Table below has 11 films that contain sulfur. Columns: surface energy, mean nearest-neighbour distance and band gap. All values calculated with PBEsol in GPAW 26.7.0.

```json
[
  {"crystal": "PdS2(010)", "crystal structure": "Pbca", "film": "11.2 Å", "surface energy (J/m²)": 0.679, "mean nearest-neighbour distance (Å)": 2.15, "band gap (eV)": 0.00},
  {"crystal": "TiS(11-20)", "crystal structure": "WC type", "film": "9.7 Å", "surface energy (J/m²)": 1.995, "mean nearest-neighbour distance (Å)": 2.42, "band gap (eV)": 0.00},
  {"crystal": "GaInS3(010)", "crystal structure": "Cc", "film": "10.0 Å", "surface energy (J/m²)": 0.645, "mean nearest-neighbour distance (Å)": 2.29, "band gap (eV)": 0.56},
  {"crystal": "ZrHfS4(010)", "crystal structure": "P2_1/m", "film": "5.6 Å", "surface energy (J/m²)": 1.089, "mean nearest-neighbour distance (Å)": 2.48, "band gap (eV)": 0.70},
  {"crystal": "SnPb2S3(100)", "crystal structure": "Immm", "film": "8.3 Å", "surface energy (J/m²)": 0.299, "mean nearest-neighbour distance (Å)": 2.66, "band gap (eV)": 0.99},
  {"crystal": "BaMoS4(001)", "crystal structure": "I4_1/a", "film": "16.2 Å", "surface energy (J/m²)": 0.175, "mean nearest-neighbour distance (Å)": 2.35, "band gap (eV)": 1.05},
  {"crystal": "ZnHgSeS(11-20)", "crystal structure": "R3m", "film": "6.1 Å", "surface energy (J/m²)": 0.347, "mean nearest-neighbour distance (Å)": 2.36, "band gap (eV)": 1.32},
  {"crystal": "Cd5SeS4(100)", "crystal structure": "Imm2", "film": "4.2 Å", "surface energy (J/m²)": 0.347, "mean nearest-neighbour distance (Å)": 2.45, "band gap (eV)": 2.02},
  {"crystal": "Ga2S3(010)", "crystal structure": "Cc", "film": "6.4 Å", "surface energy (J/m²)": 0.429, "mean nearest-neighbour distance (Å)": 2.26, "band gap (eV)": 2.04},
  {"crystal": "ZnS(10-10)", "crystal structure": "wurtzite", "film": "16.4 Å", "surface energy (J/m²)": 0.485, "mean nearest-neighbour distance (Å)": 2.29, "band gap (eV)": 2.20},
  {"crystal": "ZnPbS2(010)", "crystal structure": "Cm", "film": "3.7 Å", "surface energy (J/m²)": 0.100, "mean nearest-neighbour distance (Å)": 2.36, "band gap (eV)": 2.54}
]
```

Where the surface energy is higher, the band gap is mostly smaller. One case that does not fit: ZnS(10-10) against SnPb2S3(100). The surface energy of ZnS(10-10) is higher (0.485 J/m² against 0.299 J/m²). Its band gap is larger (2.20 eV against 0.99 eV). Surface energy runs from 0.100 J/m² for ZnPbS2(010) up to 1.995 J/m² for TiS(11-20).